# Computed mean nearest-neighbour distance, maximum zone-centre phonon frequency without LO shift and minimum optical phonon frequency across crystals of space group Cm

Below are the mean nearest-neighbour distance, maximum zone-centre phonon frequency without LO shift and minimum optical phonon frequency for 6 crystals of space group Cm, calculated with PBEsol as implemented in VASP 6.6.1.

| crystal | mean nearest-neighbour distance (Å) | max. phonon at Γ, no LO shift (cm⁻¹) | min. optical phonon at Γ (cm⁻¹) |
|---|---|---|---|
| Ga4As3P | 2.4047 | 341.9 | 54.8 |
| Mg2ZnHgS4 | 2.3975 | 361.2 | 35.5 |
| Al2InSbP2 | 2.4413 | 431.8 | 64.4 |
| AlGa2P2N | 2.0772 | 661.0 | 109.6 |
| Li3TaNb2O9 | 1.9054 | 898.3 | 29.4 |
| NaLuC4 | 1.6668 | 1878.2 | 108.3 |

On the whole, a larger mean nearest-neighbour distance goes along with a lower maximum zone-centre phonon frequency without LO shift in this set. This does not hold for Al2InSbP2 and Ga4As3P: the mean nearest-neighbour distance of Al2InSbP2 is larger (2.4413 Å compared with 2.4047 Å), but its maximum zone-centre phonon frequency without LO shift is higher, 431.8 cm⁻¹ against 341.9 cm⁻¹. The mean nearest-neighbour distance is largest for Al2InSbP2, at 2.4413 Å, and smallest for NaLuC4, at 1.6668 Å.